**Change in volume per atom and distance to the site's neighbours of point defects in crystals that contain germanium**

For each of 9 point defects in crystals that contain germanium, we calculated the change in volume per atom and distance to the site's neighbours with PET-OMAD-S, using UPET 0.3.1.

| crystal | crystal structure | defect | change in volume (%) | mean distance to neighbours (Å) |
|---|---|---|---|---|
| Hf2V2SiGe | P4mm | Zr-doped, cell of 24 atoms | 2.65 | 2.6773 |
| Ge2Sn | P3m1 | B-doped, cell of 24 atoms | -4.30 | 2.1856 |
| LaPd2Ge2 | I4/mmm | 10% Ga | 0.14 | 2.5227 |
| GeO2 | P4_2/mnm | Si-doped, cell of 24 atoms | -2.12 | 1.8141 |
| Si3Ge5 | P3m1 | 8.33% Sb | 2.16 | 2.6195 |
| SiGe4 | R-3m | Al-doped, cell of 70 atoms | 0.25 | 2.4542 |
| PdPt3Si3Ge | Pm | 16.7% As, +1.5% biaxial strain in the (100) plane | 1.31 | 2.6670 |
| CaBe2Ge2 | P4/nmm | Ga-doped, cell of 30 atoms | 0.02 | 2.3626 |
| SiGe7 | R3 | 14.3% Sb | 5.46 | 2.7023 |

On the whole, the larger the distance to the site's neighbours, the larger the change in volume per atom. B-doped Ge2Sn goes against the trend when set beside Si-doped GeO2. Its distance to the site's neighbours is larger, 2.1856 Å against 1.8141 Å, while its change in volume per atom is smaller, -4.30 % against -2.12 %. Among the crystals that contain silicon, 5 in number, the mean change in volume per atom is 2.37 %, against -1.56 % among the others. B-doped Ge2Sn and SiGe7 with 14.3% Sb mark the lower and upper limits of the change in volume per atom, with -4.30 % and 5.46 % respectively.